The table below lists the mean nearest-neighbour distance and density of states near the Fermi level of 10 films that contain bismuth, all calculated with PBEsol in VASP.

| crystal | crystal structure | film | mean nearest-neighbour distance (Å) | DOS within 0.2 eV of the Fermi level (states/eV per atom) |
|---|---|---|---|---|
| In3Ni5Bi2(10-10) | – | 8 Å, Bi at the surface | 2.586 | 0.7 |
| Os3Bi2Sb4(100) | – | 9 Å, Bi at the surface | 2.592 | 0.7 |
| Ni3Sn2Bi2(001) | C2/m | 15.7 Å | 2.598 | 0.5 |
| Bi3As2P(100) | – | 11 Å, P at the surface | 2.664 | 0.2 |
| InAgBi(100) | Imm2 | 6.4 Å | 2.879 | 0.4 |
| Mg3Zn2Bi5(11-20) | – | 9 Å, Zn at the surface | 2.941 | 0.3 |
| CaBi2(001) | Cmcm | 4.5 Å | 3.064 | 0.8 |
| YBi(001) | rock salt | 9.4 Å | 3.064 | 0.1 |
| La2BiSb(11-20) | R-3m | 6.9 Å | 3.195 | 0.5 |
| PbBi2(001) | – | 7 Å, Bi at the surface | 3.432 | 0.6 |

CaBi2(001) has the highest density of states near the Fermi level in the table at 0.8 states/eV per atom, and YBi(001) the lowest at 0.1 states/eV per atom. Within this table, knowing the mean nearest-neighbour distance doesn't help much in guessing the density of states near the Fermi level.